### Log entry, crystals that contain fluorine: band gaps

We ran LAK calculations in VASP 6.6.1 on 13 crystals that contain fluorine and collected their band gaps in the table below. Before these calculations, all structures had been relaxed with PBEsol. Keep in mind that the mean atomic mass is fixed by the formula and is not an output of the calculations.

| crystal | band gap (eV) | mean atomic mass (u) |
|---|---|---|
| InBSeF4 (F-43m) | 0.000 | 40 |
| Cs3KAg4F12 (P422) | 0.000 | 55 |
| CrNiF4 (Cmmm) | 0.000 | 31 |
| InBSF4 (F-43m) | 0.000 | 33 |
| InBTeF4 (F-43m) | 0.000 | 47 |
| FeNiF4 (Cmmm) | 0.212 | 32 |
| K2NiF4 (I4/mmm) | 3.754 | 30 |
| Al2InF9 (P4/mmm) | 5.530 | 28 |
| K4Cl3F (Pm-3m) | 5.569 | 35 |
| Al2GaF9 (P4/mmm) | 6.752 | 25 |
| Li2ZrF6 (P-31m) | 7.545 | 24 |
| NaLi2F3 (P2_1/m) | 8.405 | 16 |
| NaLi2F3 (P2/m) | 8.503 | 16 |

If you sort by band gap, you will see the mean atomic mass fall as the band gap rises for most of the crystals, though not for every one. For K4Cl3F and CrNiF4 the rule breaks down. The band gap is 5.569 eV for K4Cl3F and 0.000 eV for CrNiF4, while the mean atomic mass is 35 u for K4Cl3F and 31 u for CrNiF4, so the mean atomic mass of K4Cl3F is higher. The mean band gap is 8.151 eV among the 3 crystals that contain lithium and 2.182 eV among the rest.